This table covers 11 crystals of space group P2/m that contain oxygen. The maximum atomic spin moment and lattice parameter b shown for each were calculated with PBE, with VASP as the code.

| crystal | max. spin moment of an atom (μB) | b (Å) |
|---|---|---|
| Li4CoCuO4 | 1.0 | 2.8121 |
| NaLiMn2O4 | 3.6 | 2.8598 |
| TiV2WO8 | 1.4 | 2.9053 |
| Ti3TaO8 | 0.3 | 3.0109 |
| TiNb2RuO8 | 0.5 | 3.0235 |
| Mg7CuO8 | 0.6 | 3.0258 |
| LiFe2AgO4 | 4.0 | 3.0592 |
| MnNiO2 | 4.2 | 3.0885 |
| Hf2TiVO8 | 1.0 | 3.1250 |
| Hf2TiTaO8 | 0.5 | 3.1388 |
| Pt3RhO8 | 0.4 | 3.1634 |

Looking at the maximum atomic spin moment, MnNiO2 comes out on top with 4.2 μB, and Ti3TaO8 comes last with 0.3 μB. The lattice parameter b and the maximum atomic spin moment appear unrelated in this table, at least in any clear way. On average, the maximum atomic spin moment is 2.9 μB for the 3 crystals that contain lithium and 1.1 μB for all others.